Worked example: maximum atomic spin moments of crystals of three elements

This exercise uses 9 crystals of three elements. Their maximum atomic spin moments come from calculations with r2SCAN+rVV10 in VASP. All structures were first relaxed. This was done with PBE. The mean atomic mass was worked out from the formula. It is not a result of the calculations.

```json
[
  {"crystal": "FeCoSn2", "structure": "P6/mmm", "max. spin moment of an atom (μB)": 2.55, "mean atomic mass (u)": 88},
  {"crystal": "EuSnN2", "structure": "P3m1", "max. spin moment of an atom (μB)": 6.28, "mean atomic mass (u)": 75},
  {"crystal": "MnBiO3", "structure": "R3m", "max. spin moment of an atom (μB)": 3.81, "mean atomic mass (u)": 62},
  {"crystal": "Mn3Ni3Ge2", "structure": "R-3m", "max. spin moment of an atom (μB)": 2.98, "mean atomic mass (u)": 61},
  {"crystal": "Fe3Co2Ni", "structure": "Cmmm", "max. spin moment of an atom (μB)": 3.04, "mean atomic mass (u)": 57},
  {"crystal": "BaMnO2", "structure": "R-3m", "max. spin moment of an atom (μB)": 4.53, "mean atomic mass (u)": 56},
  {"crystal": "FeAsO3", "structure": "R3m", "max. spin moment of an atom (μB)": 4.13, "mean atomic mass (u)": 36},
  {"crystal": "Cr2CN", "structure": "P4/mmm", "max. spin moment of an atom (μB)": 2.51, "mean atomic mass (u)": 33},
  {"crystal": "FeBC", "structure": "P6_3mc", "max. spin moment of an atom (μB)": 2.90, "mean atomic mass (u)": 26}
]
```

EuSnN2 has the largest maximum atomic spin moment in the table, 6.28 μB. The smallest maximum atomic spin moment belongs to Cr2CN, with 2.51 μB. The mean atomic mass and the maximum atomic spin moment show no clear relation in this table.